OFR2 calculations in VASP give the formation energy and density shown below for 21 crystals that contain antimony.

| crystal | structure | formation energy (eV/atom) | density (g/cm³) |
|---|---|---|---|
| CsNa2Sb | Heusler | -0.4480 | 3.97 |
| AlBSbAs | R3m | 0.2734 | 4.62 |
| AlGaSbAs | R3m | -0.2714 | 4.74 |
| Al4SbAs3 | Pm-3m | -0.1372 | 4.84 |
| Al3SbAs2 | Cmcm | -0.1786 | 4.95 |
| Al2SbAs | P-6m2 | -0.1148 | 5.07 |
| Al3Sb2As | Cmcm | -0.0865 | 5.17 |
| Al4Sb3As | Pm-3m | -0.0066 | 5.18 |
| Al6Sb5As | P-62m | -0.0409 | 5.27 |
| AlSb | NiAs type | -0.0037 | 5.35 |
| InSb | zinc blende | -0.1768 | 5.71 |
| InSb | wurtzite | -0.1703 | 5.71 |
| MgSn2Sb2 | R-3m | -0.1137 | 6.08 |
| Ti3SbO2 | P-3m1 | -1.6441 | 6.47 |
| InSb | Cmcm | -0.0569 | 7.08 |
| InSb | C2/m | 0.1084 | 7.44 |
| In4BiSb3 | I4mm | -0.0109 | 7.48 |
| Nb6AlSb | F4_132 | -0.2626 | 8.31 |
| Nb6AlSb | Pm-3 | -0.2575 | 8.31 |
| In4Bi3Sb | I4mm | -0.0126 | 8.51 |
| Nb3Sb | Pm-3n | -0.3326 | 9.20 |

AlBSbAs shows the highest formation energy here (0.2734 eV/atom), while Ti3SbO2 shows the lowest (-1.6441 eV/atom). Across these crystals, the formation energy says little about the density.